### Calculated electron affinity and minimum direct gap of films that contain phosphorus

We calculate the electron affinity and minimum direct gap of 6 films that contain phosphorus. We use PBEsol and run the calculations in GPAW. The table below shows the results. We take the structures as relaxed with r2SCAN.

| crystal | crystal structure | film | electron affinity (eV) | minimum direct gap (eV) |
|---|---|---|---|---|
| GaIn3P4(010) | Cm | 4.1 Å | 3.6 | 2.1 |
| Al3SbPN(010) | Cm | 3.6 Å | 3.7 | 2.0 |
| GaInSbP(11-20) | P3m1 | 4.2 Å | 3.7 | 1.5 |
| AlGa2P3(100) | C2 | 17.3 Å | 4.3 | 1.1 |
| HgP4(010) | P2_1/c | 15.6 Å | 4.4 | 0.5 |
| Al2Ga2AsP3(010) | Cm | 9.8 Å | 4.4 | 1.2 |

- The table shows a trend. The electron affinity is usually smaller in crystals whose minimum direct gap is larger.
- An exception is Al2Ga2AsP3(010) against AlGa2P3(100): Al2Ga2AsP3(010) has the larger minimum direct gap of the two (1.2 eV against 1.1 eV), yet its electron affinity of 4.4 eV is larger than that of AlGa2P3(100) (4.3 eV).
- At the top of the minimum direct gap scale stands GaIn3P4(010), with 2.1 eV. At the bottom stands HgP4(010), with 0.5 eV.